The table below gives the density of states near the Fermi level, mean nearest-neighbour distance and net spin moment per atom of 10 films that contain rhodium. All values were obtained from PBE calculations carried out in the unnamed plane-wave code.

| crystal | crystal structure | film | DOS within 0.2 eV of the Fermi level (states/eV per atom) | mean nearest-neighbour distance (Å) | net moment per atom (μB) |
|---|---|---|---|---|---|
| Al2CoRh(110) | P4/mmm | 10.4 Å | 0.458 | 2.477 | 0.073 |
| PdPtRh(0001) | – | 14 Å, Pt at the surface | 2.014 | 2.737 | 0.103 |
| CuPdRh(0001) | – | 14 Å, Cu at the surface | 1.536 | 2.649 | 0.276 |
| NiPdRh(0001) | – | 14 Å, Ni at the surface | 1.898 | 2.611 | 0.646 |
| Co2Rh3Ir(100) | – | 13 Å, Co at the surface | 1.362 | 2.597 | 0.686 |
| Co2Pt3Rh(101) | P4/mmm | 5.3 Å | 1.439 | 2.481 | 0.918 |
| Co3Ag2Rh(11-20) | – | 8 Å, Rh at the surface | 1.260 | 2.503 | 1.100 |
| Co4NiRh2(100) | Imm2 | 5.2 Å | 1.288 | 2.431 | 1.395 |
| Co4Ni2Rh(11-20) | R3m | 3.8 Å | 1.438 | 2.352 | 1.413 |
| CoRh(11-20) | WC type | 4.0 Å | 1.351 | 2.409 | 1.456 |

Values of the mean nearest-neighbour distance range from 2.352 Å for Co4Ni2Rh(11-20) to 2.737 Å for PdPtRh(0001). The mean nearest-neighbour distance broadly decreases as the net spin moment per atom increases across the table. NiPdRh(0001) and Al2CoRh(110) depart from this pattern: with 0.646 μB against 0.073 μB, NiPdRh(0001) has the larger net spin moment per atom, yet its mean nearest-neighbour distance of 2.611 Å is larger than the 2.477 Å found for Al2CoRh(110).